The table below contains 11 crystals of space group P3m1, together with their band gap and mean nearest-neighbour distance as calculated in the unnamed code with HISS. The mean atomic masses are obtained from the formulas, not from the calculations.

| crystal | band gap (eV) | mean atomic mass (u) | mean nearest-neighbour distance (Å) |
|---|---|---|---|
| MgZnO2 | 4.5 | 30.4 | 1.965 |
| HfZnN2 | 3.9 | 68.0 | 2.025 |
| SiC | 3.2 | 20.0 | 1.873 |
| ZnCd3S4 | 2.8 | 66.4 | 2.456 |
| Al2Ga4As3P3 | 2.2 | 54.2 | 2.384 |
| ZnCd3Se4 | 2.0 | 89.8 | 2.571 |
| Al2Ga4P3N3 | 0.6 | 39.0 | 2.049 |
| ZrTa2SiC4 | 0.0 | 66.2 | 2.003 |
| PdTeSe | 0.0 | 104.3 | 2.590 |
| NiTeSe | 0.0 | 88.4 | 2.442 |
| HfTa2SiC4 | 0.0 | 77.1 | 2.004 |

Among these crystals, the mean nearest-neighbour distance of PdTeSe is the largest, at 2.590 Å. That of SiC is the smallest, at 1.873 Å. The mean atomic mass broadly follows the mean nearest-neighbour distance: where the mean nearest-neighbour distance is larger, the mean atomic mass is mostly higher too. One exception concerns Al2Ga4As3P3 and HfTa2SiC4. The mean nearest-neighbour distance is larger for Al2Ga4As3P3 (2.384 Å) than for HfTa2SiC4 (2.004 Å), while the mean atomic mass of Al2Ga4As3P3, at 54.2 u, is lower than that of HfTa2SiC4, at 77.1 u.